Results for crystals that contain platinum: Fermi velocity and degree of spin polarisation near the Fermi level

The following table presents the Fermi velocity and degree of spin polarisation near the Fermi level of 8 crystals that contain platinum, as calculated with rSCAN using VASP. The crystal structures used in these calculations had previously been relaxed with PBE.

| crystal | structure | mean Fermi velocity (×10⁵ m/s) | degree of spin polarisation (%) |
|---|---|---|---|
| MnAlPt2 | Heusler | 8.0 | 16.9 |
| MnPt3 | Cu3Au type | 4.7 | 19.7 |
| FeCoPt2 | Cmmm | 4.4 | 56.1 |
| NiAgPt2 | P4/mmm | 4.3 | 42.4 |
| Co2NiPt | I4/mmm | 4.1 | 63.5 |
| Ni2PdPt | P4mm | 3.5 | 61.3 |
| FeNi2Pt | P4mm | 3.2 | 67.6 |
| CoNi2Pt | P4mm | 3.2 | 70.9 |

In general, the Fermi velocity tends to be lower where the degree of spin polarisation near the Fermi level is higher. FeCoPt2 and NiAgPt2 do not follow the tendency. The degree of spin polarisation near the Fermi level is 56.1 % for FeCoPt2 and 42.4 % for NiAgPt2, so higher for FeCoPt2, while the Fermi velocity of FeCoPt2 (4.4 ×10⁵ m/s) is higher than that of NiAgPt2 (4.3 ×10⁵ m/s). The 5 crystals that contain nickel have a mean Fermi velocity of 3.7 ×10⁵ m/s, while the remaining crystals have a mean of 5.7 ×10⁵ m/s.